# Table of maximum gap near the Fermi level, maximum shift of a host atom, defect formation energy and outward shift of the neighbours for point defects in crystals that contain germanium

This section reports the maximum gap near the Fermi level, maximum shift of a host atom, defect formation energy and outward shift of the neighbours of 15 point defects in crystals that contain germanium. The values were calculated with CP2K, using LDA.

| crystal | crystal structure | defect | max. gap near the Fermi level (eV) | max. shift of a host atom (Å) | defect formation energy (eV) | mean outward shift of neighbours (Å) |
|---|---|---|---|---|---|---|
| Si7Ge | R3m | Si vacancy (site 2 of 7), cell of 31 atoms | 0.3 | 0.8 | 3.07 | 0.168 |
| SiGe2SnO8 | P2 | O vacancy (site 4 of 4), cell of 23 atoms | 2.0 | 0.3 | 4.45 | -0.084 |
| Ge2Sb2Te5 | P-3m1 | Sb vacancy, cell of 35 atoms | 0.4 | 0.2 | 1.09 | -0.032 |
| GeBi2Te4 | R3m | Ge-on-Bi antisite (site 2 of 2), cell of 28 atoms | 0.4 | 0.2 | 0.35 | -0.114 |
| GeBiSb3Te7 | P3m1 | Sb vacancy (site 2 of 3), cell of 35 atoms | 0.3 | 0.2 | 1.71 | -0.031 |
| GeSnO4 | Pnc2 | Ge-on-Sn antisite, cell of 24 atoms | 1.3 | 0.1 | -0.11 | -0.102 |
| ScGe2SbTe5 | P3m1 | Sb-on-Sc antisite, cell of 36 atoms | 0.3 | 0.1 | 2.93 | 0.111 |
| Ge3TeSeS | P3m1 | Te-on-Se antisite, cell of 24 atoms | 0.2 | 0.1 | 0.45 | 0.081 |
| GeBiSbTe4 | R3m | Sb-on-Bi antisite, cell of 28 atoms | 0.2 | 0.1 | 0.17 | -0.041 |
| GeSnO2 | P4/nmm | Sn-on-Ge antisite, cell of 32 atoms | 0.4 | 0.1 | -0.25 | 0.075 |
| Si3Ge3N8 | R-3m | Ge-on-Si antisite (4-fold site), cell of 28 atoms | 1.9 | 0.1 | 1.92 | 0.059 |
| SiGe3 | P6_3mc | Si-on-Ge antisite (next to 1 Ge and 3 Si), cell of 32 atoms | 0.3 | 0.0 | -0.10 | -0.027 |
| Si3Ge | P3m1 | Si-on-Ge antisite, cell of 36 atoms | 0.3 | 0.0 | -0.10 | -0.029 |
| Si2Ge | C2/m | Ge-on-Si antisite (next to 2 Ge and 2 Si), −3% biaxial strain in the (001) plane, cell of 36 atoms | 0.3 | 0.0 | 0.07 | 0.031 |
| SiGe | Imm2 | Si-on-Ge antisite (next to 3 Ge and 1 Si), cell of 32 atoms | 0.4 | 0.0 | 0.05 | -0.030 |

A broad positive relation between maximum shift of a host atom and defect formation energy is observed: a larger maximum shift of a host atom mostly goes with a higher defect formation energy. Compare the Sn-on-Ge antisite in GeSnO2 and the Ge-on-Si antisite in Si2Ge: the maximum shift of a host atom is larger for the Sn-on-Ge antisite in GeSnO2 (0.1 Å against 0.0 Å), whereas the defect formation energy of the Sn-on-Ge antisite in GeSnO2 is lower (-0.25 eV against 0.07 eV). This does not follow the tendency. The Ge-on-Bi antisite in GeBi2Te4 and the Sb-on-Sc antisite in ScGe2SbTe5 likewise depart from the tendency. The maximum shift of a host atom of the Ge-on-Bi antisite in GeBi2Te4 is larger (0.2 Å versus 0.1 Å), but its defect formation energy of 0.35 eV is lower than the 2.93 eV obtained for the Sb-on-Sc antisite in ScGe2SbTe5. Of the crystals listed, the O vacancy in SiGe2SnO8 has the highest defect formation energy, 4.45 eV, and the Sn-on-Ge antisite in GeSnO2 has the lowest defect formation energy, -0.25 eV. Energies are given for neutral defects, with the pure elements as reference for the exchanged atoms.